Using FLEUR with LDA (VWN), we calculated the maximum atomic spin moments of 9 crystals that contain nickel. The table summarises these values. We take the crystal structures as relaxed earlier with r2SCAN. The mean atomic mass is not a calculated result. It follows directly from the chemical formula.

```
crystal	structure	mean atomic mass (u)	max. spin moment of an atom (μB)
CoNiPt2	P4/mmm	127	1.891
Co6NiRu	Pmm2	64	1.657
Co2NiPt5	I4/mmm	144	1.875
CoNi3	Cu3Au type	59	1.684
Co6NiPt	Pmm2	76	1.726
LaNi5	P6/mmm	72	0.160
FeNiPt2	P4/mmm	126	3.097
LaNi2Pd3	Cmmm	96	0.295
Co2Ni5Pt	I4/mmm	76	1.720
```

There is a general tendency for the maximum atomic spin moment to be larger in crystals whose mean atomic mass is higher. An exception appears with Co2NiPt5 and FeNiPt2. The maximum atomic spin moment of Co2NiPt5 is smaller (1.875 μB, against 3.097 μB for FeNiPt2), even though Co2NiPt5 has the higher mean atomic mass (144 u, against 126 u). FeNiPt2 has the largest maximum atomic spin moment of the table, 3.097 μB. At the other end is LaNi5, with 0.160 μB.